# Results: minimum direct gap and mean nearest-neighbour distance of sheets that contain selenium

Below are the minimum direct gap and mean nearest-neighbour distance of 13 sheets that contain selenium. Every value was computed with r2SCAN+D3(BJ) using VASP.

```
crystal	form	minimum direct gap (eV)	mean nearest-neighbour distance (Å)
In6Te2Se3S	single layer	2.01	2.65
Mg2Al2Se5	2 layers	1.95	2.45
Al4TeSeS2	single layer	1.81	2.37
GaInSe2	parallel, Se over Ga	1.52	2.56
Mo3TeSe5	single layer	1.50	2.55
Bi2TeSe2	turned 180°, Se over Se	1.47	2.94
In4TeSe2S	2 layers	1.44	2.63
SnSeS	parallel, Se over Sn	1.38	2.63
Sb2TeSeS	single layer	1.17	2.85
PtSeS	4 layers	1.05	2.44
PtSe2	3 layers	0.94	2.51
W2SnSe2S4	single layer	0.69	2.46
ZrTi2Sn2Se10	single layer	0.57	2.61
```

Across these crystals, the mean nearest-neighbour distance and the minimum direct gap do not appear to be related in any obvious way. The mean minimum direct gap is 0.88 eV for the 3 crystals that contain tin and 1.49 eV for all the others. The mean nearest-neighbour distance of Mg2Al2Se5 and of PtSeS is nearly identical, at 2.45 Å and 2.44 Å, yet the minimum direct gap is 1.95 eV for Mg2Al2Se5 and 1.05 eV for PtSeS. Of all the entries, In6Te2Se3S comes out with the largest minimum direct gap (2.01 eV) and ZrTi2Sn2Se10 with the smallest minimum direct gap (0.57 eV).